## Table of maximum zone-centre phonon frequency without LO shift, minimum direct gap and effective hole mass for crystals of space group I4/mmm

The table lists maximum zone-centre phonon frequency without LO shift, minimum direct gap and effective hole mass for 10 crystals of space group I4/mmm, calculated with PBEsol in VASP.

| crystal | max. phonon at Γ, no LO shift (cm⁻¹) | minimum direct gap (eV) | hole mass (mₑ) |
|---|---|---|---|
| Sr2ZrO4 | 598.65 | 3.26 | 1.458 |
| Sr2HfO4 | 623.79 | 3.73 | 1.456 |
| Sr2TiO4 | 556.77 | 2.12 | 1.435 |
| Sr2SnO4 | 698.31 | 3.19 | 1.311 |
| Cs3I2Br | 73.40 | 3.86 | 1.129 |
| K2HgF4 | 388.85 | 3.34 | 0.845 |
| Li6SeS2 | 476.55 | 3.29 | 0.693 |
| Ba3Y2S6 | 371.25 | 1.54 | 0.644 |
| Ag3BrCl2 | 181.15 | 2.24 | 0.502 |
| Sr3SeO2 | 340.73 | 2.19 | 0.407 |

Of all entries, Sr2ZrO4 reaches the largest effective hole mass, 1.458 mₑ, while Sr3SeO2 has the smallest effective hole mass, 0.407 mₑ. In this table, a higher maximum zone-centre phonon frequency without LO shift usually comes with a larger effective hole mass. An exception: Ba3Y2S6 has a higher maximum zone-centre phonon frequency without LO shift than Cs3I2Br (371.25 cm⁻¹ against 73.40 cm⁻¹), yet its effective hole mass is smaller (0.644 mₑ against 1.129 mₑ). Compared with Sr2ZrO4, Sr2SnO4 too combines a higher maximum zone-centre phonon frequency without LO shift (698.31 cm⁻¹ against 598.65 cm⁻¹) with a smaller effective hole mass (1.311 mₑ against 1.458 mₑ). Crystals that contain strontium (5 in the table) average 1.213 mₑ in effective hole mass, while the others average 0.763 mₑ. Moving down the group, as in Sr2TiO4 1.435 mₑ, Sr2ZrO4 1.458 mₑ, Sr2HfO4 1.456 mₑ, the effective hole mass does not follow a single direction.